**Results for point defects in crystals that contain carbon, density of states near the Fermi level, change in volume per atom and distance to the site's neighbours**

Calculated density of states near the Fermi level, change in volume per atom and distance to the site's neighbours are given for 13 point defects in crystals that contain carbon. The calculations were done with PBEsol in the unnamed code.

| crystal | crystal structure | defect | DOS within 0.4 eV of the Fermi level (states/eV per atom) | change in volume (%) | mean distance to neighbours (Å) |
|---|---|---|---|---|---|
| TiNbCN | R3m | 25% Cl | 0.42 | 6.314 | 2.41 |
| TiTaCN | R3m | Bi-doped, cell of 28 atoms | 0.31 | 3.655 | 2.34 |
| TiTa3C4 | Pm-3m | Cl-doped, cell of 32 atoms | 0.30 | 3.515 | 2.46 |
| Hf2Ti3CN4 | R-3m | 8.33% B | 0.32 | 1.105 | 2.22 |
| Hf4Nb2CN5 | P3m1 | 16.7% Sn | 0.29 | 1.068 | 2.25 |
| Ta2Nb2C3 | R3m | Hf-doped, cell of 28 atoms | 0.37 | 0.790 | 2.20 |
| TiAl2W3C2 | P3m1 | Mo-doped, cell of 32 atoms | 0.45 | 0.008 | 2.12 |
| Ga2Mo2C | P6_3/mmc | Al-doped, cell of 40 atoms | 0.41 | 0.002 | 2.87 |
| Cr23C6 | Fm-3m | Mn-doped, cell of 29 atoms | 0.86 | −0.333 | 2.05 |
| Nb2InC | P6_3/mmc | W-doped, cell of 32 atoms | 0.44 | −0.572 | 2.12 |
| Ti4NbAl2C3 | R3m | 6.25% V | 0.35 | −0.846 | 2.03 |
| TaNbC2 | C2/m | Cr-doped, cell of 32 atoms | 0.35 | −1.069 | 2.17 |
| TaC | rock salt | 12.5% Al | 0.30 | −1.452 | 2.17 |

- Crystals with a larger distance to the site's neighbours mostly have a larger change in volume per atom as well. This is a tendency, not a strict rule.
- One exception is Al-doped Ga2Mo2C compared with Hf2Ti3CN4 with 8.33% B: Al-doped Ga2Mo2C has the larger distance to the site's neighbours of the two (2.87 Å against 2.22 Å), yet its change in volume per atom is smaller (0.002 % against 1.105 %).
- At the top of the range in distance to the site's neighbours stands Al-doped Ga2Mo2C, with 2.87 Å. At the bottom stands Ti4NbAl2C3 with 6.25% V, with 2.03 Å.